# Young's modulus, longitudinal speed of sound, bulk modulus and density across a set of crystals of 5 elements

The table gives calculated values of the Young's modulus, longitudinal speed of sound, bulk modulus and density for 10 crystals of 5 elements. The calculations were done in UPET 0.3.1 with PET-OMAD-S+D3(BJ).

| crystal | Young's modulus (GPa) | longitudinal speed of sound (km/s) | bulk modulus (GPa) | density (g/cm³) |
|---|---|---|---|---|
| CsRbAgSbCl6 (F-43m) | 30.9 | 3.5 | 33 | 3.9 |
| Na4SrCaV8O24 (P422) | 68.8 | 5.1 | 48 | 3.2 |
| Zn2Cu4SiGeSe8 (Amm2) | 73.0 | 4.4 | 76 | 5.7 |
| AlGaIn2As2P2 (Fmm2) | 82.3 | 4.8 | 71 | 4.8 |
| Al5Ga3In4As6P6 (P1) | 87.2 | 5.2 | 73 | 4.4 |
| Al3GaIn2As3P3 (Cm) | 87.9 | 5.2 | 73 | 4.3 |
| AlGa7In4As6P6 (P1) | 88.0 | 4.9 | 72 | 5.0 |
| BaSrZnMoO6 (F-43m) | 177.1 | 6.2 | 152 | 6.4 |
| Zn4SiGeSn2N8 (P1) | 206.6 | 6.6 | 169 | 6.3 |
| Y2Sc4GaInN8 (Pm) | 291.2 | 7.7 | 196 | 5.9 |

There is a general tendency for the Young's modulus and the longitudinal speed of sound to rise together, so a higher Young's modulus usually comes with a higher longitudinal speed of sound. AlGaIn2As2P2 departs from this tendency: its Young's modulus is higher than that of Na4SrCaV8O24 (82.3 GPa against 68.8 GPa), yet its longitudinal speed of sound is lower (4.8 km/s against 5.1 km/s). The longitudinal speed of sound ranges from 3.5 km/s for CsRbAgSbCl6 up to 7.7 km/s for Y2Sc4GaInN8.